For 6 crystals that contain chlorine, the density of states near the Fermi level and mean nearest-neighbour distance were calculated with LAK, using VASP. The results are collected in the table that follows.

| crystal | structure | DOS within 0.2 eV of the Fermi level (states/eV per atom) | mean nearest-neighbour distance (Å) |
|---|---|---|---|
| TaClF3 | cubic perovskite | 0.4 | 2.207 |
| AlSbP2Cl2 | P2/m | 0.2 | 2.407 |
| TiNbCl6 | Fm-3m | 0.7 | 2.415 |
| KCuCl3 | cubic perovskite | 0.3 | 2.622 |
| KGeAsCl2 | P-6m2 | 1.1 | 2.676 |
| Hg2AsCl | P3m1 | 0.2 | 2.679 |

Although their mean nearest-neighbour distances are almost equal (2.407 Å for AlSbP2Cl2, 2.415 Å for TiNbCl6), the two differ markedly in density of states near the Fermi level, at 0.2 states/eV per atom and 0.7 states/eV per atom. In this table, the mean nearest-neighbour distance and the density of states near the Fermi level show no clear relation to each other.